The values below were calculated, not measured. They cover minimum optical phonon frequency, density, minimum direct gap and mean nearest-neighbour distance for 19 crystals that contain yttrium and were obtained with PBEsol in VASP 6.6.1.

| crystal | min. optical phonon at Γ (cm⁻¹) | density (g/cm³) | minimum direct gap (eV) | mean nearest-neighbour distance (Å) |
|---|---|---|---|---|
| Y2AlN3 (P-3m1) | 125 | 5.556 | 1.372 | 2.281 |
| Y2AlGaO6 (P-6m2) | 106 | 5.136 | 3.274 | 1.959 |
| LuYMgO4 (I4mm) | −134 | 7.272 | 3.300 | 1.998 |
| YGaO3 (P3m1) | 102 | 5.556 | 1.389 | 1.998 |
| YAl2InN4 (I-4) | 163 | 4.942 | 2.164 | 1.981 |
| YAl2N3 (Immm) | −210 | 4.858 | 1.970 | 2.067 |
| YCuTe2 (P3m1) | 71 | 6.256 | 1.205 | 2.675 |
| YGa2InO6 (P-3m1) | 91 | 6.112 | 2.201 | 1.992 |
| Y2Ga3N5 (Immm) | −333 | 6.539 | 0.326 | 2.172 |
| YScIn2N4 (I-4m2) | 132 | 6.839 | 1.301 | 2.263 |
| LuYTa2O8 (P2) | 107 | 8.817 | 4.359 | 1.972 |
| LuYAl2O6 (P4/mmm) | −116 | 7.022 | 3.538 | 1.976 |
| Y2ScAlN4 (P2/m) | 49 | 5.253 | 0.154 | 2.247 |
| RbYTiO4 (I4mm) | −131 | 4.366 | 2.582 | 2.140 |
| YScAlN3 (I4mm) | −199 | 4.814 | 0.425 | 2.063 |
| YGaN2 (P-3m1) | −223 | 6.520 | 0.599 | 2.268 |
| YGaN2 (I-42d) | 165 | 5.962 | 2.468 | 2.044 |
| LaYAl2O6 (I-42m) | −124 | 6.021 | 3.605 | 1.993 |
| Y2GaN3 (I4/mmm) | −250 | 6.132 | 0.688 | 2.183 |

The minimum direct gap ranged from 0.154 eV for Y2ScAlN4 to 4.359 eV for LuYTa2O8. On the whole, a larger minimum direct gap went with a smaller mean nearest-neighbour distance in this table. The comparison of Y2AlN3 with Y2Ga3N5 ran the other way. With 1.372 eV against 0.326 eV, Y2AlN3 had the larger minimum direct gap, yet its mean nearest-neighbour distance of 2.281 Å was larger than the 2.172 Å of Y2Ga3N5. Likewise, RbYTiO4 had a larger minimum direct gap than YGaO3 (2.582 eV against 1.389 eV), while the mean nearest-neighbour distance of RbYTiO4 (2.140 Å) was larger than that of YGaO3 (1.998 Å). A mean minimum direct gap of 3.732 eV was found for the 3 crystals that contain lutetium, and of 1.608 eV for the others.

The phonon frequencies in the table were recorded with imaginary modes given as negative values. A negative value therefore indicated that the structure was unstable in this form. It remains open from these calculations whether all the crystals can be made. Several are only hypothetical.